### Results for crystals that contain zinc: formation energy, band gap and mean nearest-neighbour distance

Listed below are 12 crystals that contain zinc together with their formation energy, band gap and mean nearest-neighbour distance. Each value is the result of an r2SCAN calculation performed in VASP 6.6.1.

```
crystal       structure  formation energy (eV/atom)  band gap (eV)  mean nearest-neighbour distance (Å)
Zn6Sb3As           R-3m                      0.0737            0.0                                 2.59
Zn4Te2SeS          C2/m                     -0.3665            0.0                                 2.64
ZnCd3Te4           Cmmm                     -0.3540            0.0                                 2.84
TiZn          CsCl type                     -0.2339            0.0                                 2.71
Mg2ZnCdTeSO2         Pm                     -1.4355            0.2                                 2.15
Zn2Hg2Se3S           Pm                     -0.5168            0.4                                 2.46
Sr2ZnN2          I4/mmm                     -0.7498            1.1                                 2.12
Zn3CdSeS3           R3m                     -0.8848            2.0                                 2.39
ZnCdGe4O10         Amm2                     -1.6528            2.0                                 1.86
Zn3SeS2          P6_3mc                     -0.9230            2.2                                 2.35
Mg4ZnCdO6         P-3m1                     -2.4635            2.8                                 2.13
Mg3ZnSe2S2           Pm                     -1.3832            2.9                                 2.42
```

In general, the formation energy is higher where the mean nearest-neighbour distance is larger, with some exceptions. One departure from the trend concerns Mg3ZnSe2S2 and Sr2ZnN2. With a mean nearest-neighbour distance of 2.42 Å, Mg3ZnSe2S2 lies above Sr2ZnN2 at 2.12 Å, but its formation energy, -1.3832 eV/atom, is lower than that of Sr2ZnN2, -0.7498 eV/atom. Although the mean nearest-neighbour distance is almost identical for Mg2ZnCdTeSO2 (2.15 Å) and Mg4ZnCdO6 (2.13 Å), the formation energy is -1.4355 eV/atom for the former and -2.4635 eV/atom for the latter. The mean formation energy is -1.8506 eV/atom for the 3 crystals that contain oxygen and -0.5931 eV/atom for all other crystals in the table. Of the crystals in the table, Zn6Sb3As has the highest formation energy at 0.0737 eV/atom, and Mg4ZnCdO6 the lowest at -2.4635 eV/atom.